Calculations with PET-OMat-S in UPET gave the mean nearest-neighbour distance and formation energy for 13 crystals of space group P6_3/mmc that contain silicon, which are tabulated below.

```json
[
  {"crystal": "NiSiGe", "mean nearest-neighbour distance (Å)": 2.54, "formation energy (eV/atom)": 0.3231},
  {"crystal": "RuSi", "mean nearest-neighbour distance (Å)": 2.35, "formation energy (eV/atom)": -0.0153},
  {"crystal": "Fe2Si", "mean nearest-neighbour distance (Å)": 2.35, "formation energy (eV/atom)": -0.2682},
  {"crystal": "MnAl2Si", "mean nearest-neighbour distance (Å)": 2.46, "formation energy (eV/atom)": -0.2796},
  {"crystal": "V3Si", "mean nearest-neighbour distance (Å)": 2.59, "formation energy (eV/atom)": -0.2925},
  {"crystal": "Ta2V3Si", "mean nearest-neighbour distance (Å)": 2.59, "formation energy (eV/atom)": -0.3371},
  {"crystal": "CrCoSi", "mean nearest-neighbour distance (Å)": 2.36, "formation energy (eV/atom)": -0.3437},
  {"crystal": "BaZnSi", "mean nearest-neighbour distance (Å)": 2.87, "formation energy (eV/atom)": -0.3726},
  {"crystal": "CoNiSi", "mean nearest-neighbour distance (Å)": 2.32, "formation energy (eV/atom)": -0.4371},
  {"crystal": "ScHfSi", "mean nearest-neighbour distance (Å)": 2.78, "formation energy (eV/atom)": -0.4968},
  {"crystal": "Ni2Si", "mean nearest-neighbour distance (Å)": 2.33, "formation energy (eV/atom)": -0.5002},
  {"crystal": "Pd2Si", "mean nearest-neighbour distance (Å)": 2.54, "formation energy (eV/atom)": -0.5267},
  {"crystal": "Nb4SiC3", "mean nearest-neighbour distance (Å)": 2.28, "formation energy (eV/atom)": -0.5493}
]
```

The formation energy ranged from -0.5493 eV/atom for Nb4SiC3 to 0.3231 eV/atom for NiSiGe. The values gave no indication of a clear link between the mean nearest-neighbour distance and the formation energy.